This data set lists the change in volume per atom and distance to the site's neighbours of 18 lead-doped crystals that contain selenium, all calculated with r2SCAN in the unnamed plane-wave code.

| crystal | crystal structure | defect | change in volume (%) | mean distance to neighbours (Å) |
|---|---|---|---|---|
| SnSe | rock salt | Pb-doped, cell of 32 atoms | 0.514 | 3.0456 |
| Cu2ZnSnSe4 | I-42m | Pb-doped, cell of 40 atoms | 0.719 | 2.7122 |
| Zn2GaAgSe4 | I-42m | Pb-doped, cell of 32 atoms | 2.994 | 2.7716 |
| MnBi2Se4 | C2/m | Pb-doped, cell of 28 atoms | -0.815 | 3.1744 |
| SrYCuSe3 | Cmcm | Pb-doped, cell of 36 atoms | 3.299 | 2.9044 |
| GaInCuAgSe4 | I-4 | Pb-doped, cell of 32 atoms | 5.235 | 2.9072 |
| ZnSe | wurtzite | Pb-doped, cell of 36 atoms | 3.275 | 2.8641 |
| CdAg2GeTe2Se2 | C2 | Pb-doped, cell of 32 atoms | 2.300 | 3.0141 |
| Cu3PSe4 | Pmn2_1 | Pb-doped, cell of 32 atoms | 4.502 | 2.9254 |
| CdAg2SnSeS3 | Cm | Pb-doped, cell of 32 atoms | 2.306 | 2.8580 |
| In3AgP2Se2 | P-4m2 | Pb-doped, cell of 32 atoms | 1.516 | 2.7096 |
| AlAgSe2 | I2_12_12_1 | Pb-doped, −1.5% biaxial strain in the (100) plane, cell of 32 atoms | 2.854 | 2.9211 |
| PdSe2 | Pa-3 | Pb-doped, cell of 24 atoms | 5.906 | 2.9788 |
| InCuSe2 | I-42d | Pb-doped, cell of 32 atoms | 5.125 | 2.9070 |
| Ga2Ag2TeSe3 | Fmm2 | Pb-doped, cell of 32 atoms | 2.189 | 2.9728 |
| InAgSe2 | I-42d | Pb-doped, cell of 32 atoms | 3.457 | 2.9434 |
| Na2H6SeSO10 | P1 | Pb-doped, cell of 40 atoms | 1.989 | 2.5998 |
| Sc2Ge2Te4Se | Cm | Pb-doped, cell of 36 atoms | 2.615 | 3.1410 |

- In this table, the change in volume per atom and the distance to the site's neighbours show no clear relation to each other.
- The distance to the site's neighbours ranges from 2.5998 Å for Pb-doped Na2H6SeSO10 up to 3.1744 Å for Pb-doped MnBi2Se4.
- Taken together, the 3 crystals in the table that contain tellurium reach a mean distance to the site's neighbours of 3.0426 Å, while the others average 2.8815 Å.